**Computed lattice parameter a and formation energy of crystals of space group R3 that contain germanium**

The table lists the lattice parameter a and formation energy of 6 crystals of space group R3 that contain germanium, calculated with vdW-DF-C09 in SIESTA.

| crystal | a (Å) | formation energy (eV/atom) |
|---|---|---|
| Ge3Sn3N8 | 10.0477 | -0.012 |
| Ir4Si3Ge | 6.7484 | -0.484 |
| Ti4Si3Ge | 6.8609 | -0.560 |
| Ru4Si3Ge | 6.6945 | -0.522 |
| Ni4Si3Ge | 6.3936 | -0.374 |
| Hf3Ge3N8 | 10.0445 | -0.955 |

The values gave no indication of a clear link between the lattice parameter a and the formation energy. The lattice parameter a ranged from 6.3936 Å for Ni4Si3Ge to 10.0477 Å for Ge3Sn3N8. The formation energy of Ge3Sn3N8 (-0.012 eV/atom) and that of Hf3Ge3N8 (-0.955 eV/atom) differed clearly, although their lattice parameter a was nearly the same, at 10.0477 Å and 10.0445 Å.